Here are 9 crystals that contain silicon. The formation energy and volume per atom in each row come from PBE calculations run in GPAW.

```
crystal	formation energy (eV/atom)	volume per atom (Å³)
SiO2 (C222_1)	-2.69	15.717
ZrTa3Si4 (Pm)	-0.53	15.954
Pd2SiGe (P2_1/c)	-0.49	15.840
Nb3MoSi4 (Pm)	-0.48	15.265
ZrTaVSi6 (P2)	-0.47	14.762
Al2Si (I4/mmm)	0.14	15.792
Si10GeSnC8 (P1)	0.24	12.920
FeSi (rock salt)	0.27	13.261
SiC7 (P-43m)	0.43	6.933
```

Crystals with a higher formation energy mostly have a smaller volume per atom. Compare Pd2SiGe and SiO2. The formation energy of Pd2SiGe is higher, -0.49 eV/atom against -2.69 eV/atom, but its volume per atom is larger: 15.840 Å³ against 15.717 Å³. The volume per atom ranges from 6.933 Å³ for SiC7 up to 15.954 Å³ for ZrTa3Si4.